For 6 crystals that contain molybdenum, the Fermi velocity and mean nearest-neighbour distance were calculated with PBEsol using VASP, and the results are given in the table.

\begin{tabular}{lrr}
\hline
crystal & mean Fermi velocity (×10⁵ m/s) & mean nearest-neighbour distance (Å) \\
\hline
AlNiCuMo (Pmmm) & 2.56 & 2.6003 \\
Co2CuMo (P4/mmm) & 2.58 & 2.5026 \\
TiCoRuMo (Pmmm) & 3.70 & 2.6246 \\
NiWMo2 (Cmm2) & 4.66 & 2.5597 \\
TaPt2Mo (Pmm2) & 5.11 & 2.7519 \\
TaWMo2 (Cmm2) & 7.10 & 2.7083 \\
\hline
\end{tabular}

Values of the mean nearest-neighbour distance range from 2.5026 Å for Co2CuMo to 2.7519 Å for TaPt2Mo. Crystals with a larger mean nearest-neighbour distance tend to have a higher Fermi velocity as well. The tendency does not hold for AlNiCuMo and Co2CuMo. With a mean nearest-neighbour distance of 2.6003 Å, AlNiCuMo exceeds Co2CuMo (2.5026 Å), but its Fermi velocity, 2.56 ×10⁵ m/s, is lower than that of Co2CuMo, 2.58 ×10⁵ m/s.